**Crystals of space group P4/nmm that contain carbon compared by density and lattice parameter c**

Below are the density and lattice parameter c of 7 crystals of space group P4/nmm that contain carbon. All values come from r2SCAN calculations run in VASP 6.6.1.

| crystal | density (g/cm³) | c (Å) |
|---|---|---|
| Nb2CN | 7.99 | 8.9357 |
| NbAlC | 5.58 | 7.8426 |
| NbMoC | 8.54 | 7.6565 |
| NbWC | 12.18 | 7.6235 |
| NbVC | 7.07 | 7.3041 |
| NbCrC | 7.53 | 7.1315 |
| NbSiC | 6.21 | 6.7237 |

Comparing the lattice parameter c with the density across the table shows no clear pattern. The highest density in the table belongs to NbWC (12.18 g/cm³), and the lowest to NbAlC (5.58 g/cm³).